## Table of density, formation energy and mean nearest-neighbour distance for crystals of three elements

This table contains calculated values of density, formation energy and mean nearest-neighbour distance for 6 crystals of three elements. The calculations used PBE and were carried out in SIESTA. Unlike the other quantities, the mean atomic mass requires no calculation of the crystal. It is fixed by the formula.

\begin{tabular}{lrrrr}
\hline
crystal & density (g/cm³) & formation energy (eV/atom) & mean nearest-neighbour distance (Å) & mean atomic mass (u) \\
\hline
MnNi2Sn (Heusler) & 8.680 & -0.147 & 2.62 & 73 \\
Ti2Si3Ge (Aem2) & 4.675 & -0.324 & 2.64 & 42 \\
Hf6FeSb2 (P-62m) & 12.146 & -0.408 & 2.81 & 152 \\
Mg4CuSe5 (I4/mmm) & 4.479 & -0.997 & 2.70 & 56 \\
CsOs2S6 (Fd-3m) & 5.215 & -0.281 & 2.49 & 78 \\
LuTaO4 (P2/c) & 9.484 & -3.390 & 1.98 & 70 \\
\hline
\end{tabular}

Mean nearest-neighbour distance ranges from 1.98 Å for LuTaO4 to 2.81 Å for Hf6FeSb2. Mean nearest-neighbour distance and density do not follow each other in any evident way here. The mean nearest-neighbour distance is almost equal for MnNi2Sn (2.62 Å) and Ti2Si3Ge (2.64 Å). The density, however, differs clearly: 8.680 g/cm³ against 4.675 g/cm³.